# Computed effective electron mass, band gap and volume per atom for crystals that contain barium

Listed below are 9 crystals that contain barium together with their effective electron mass, band gap and volume per atom. These values were obtained from calculations with LDA performed in the unnamed code.

| crystal | structure | electron mass (mₑ) | band gap (eV) | volume per atom (Å³) |
|---|---|---|---|---|
| BaSe2 | C2/c | 0.14 | 0.4 | 30.71 |
| Ba2Se3S | Pc | 0.19 | 0.6 | 29.88 |
| BaTi2SnO7 | Imma | 0.43 | 1.1 | 11.97 |
| BaS2 | C2/c | 0.36 | 1.4 | 27.29 |
| Ba2SrCaTi4O12 | I4/mmm | 0.53 | 1.8 | 11.70 |
| BaZrTi2O7 | Imma | 0.82 | 2.5 | 11.82 |
| BaCaZr2O6 | P4/mmm | 0.48 | 3.2 | 13.83 |
| BaSrHf2O6 | Cmmm | 0.46 | 3.5 | 13.63 |
| BaSrHf2O6 | Pmc2_1 | 0.47 | 3.6 | 13.59 |

Of the crystals in the table, BaSrHf2O6 (Pmc2_1) had the largest band gap, at 3.6 eV, and BaSe2 the smallest, at 0.4 eV. In most cases, a larger band gap was accompanied by a larger effective electron mass. An exception to this tendency was BaSrHf2O6 (Cmmm): its band gap was larger than that of Ba2SrCaTi4O12 (3.5 eV against 1.8 eV), yet its effective electron mass was smaller (0.46 mₑ against 0.53 mₑ). The tendency was also broken by BaSrHf2O6 (Pmc2_1), whose band gap of 3.6 eV was larger than the 2.5 eV of BaZrTi2O7, even though its effective electron mass was smaller, at 0.47 mₑ compared with 0.82 mₑ for BaZrTi2O7. A mean band gap of 2.6 eV was found for the 6 crystals that contain oxygen, and one of 0.8 eV for the rest.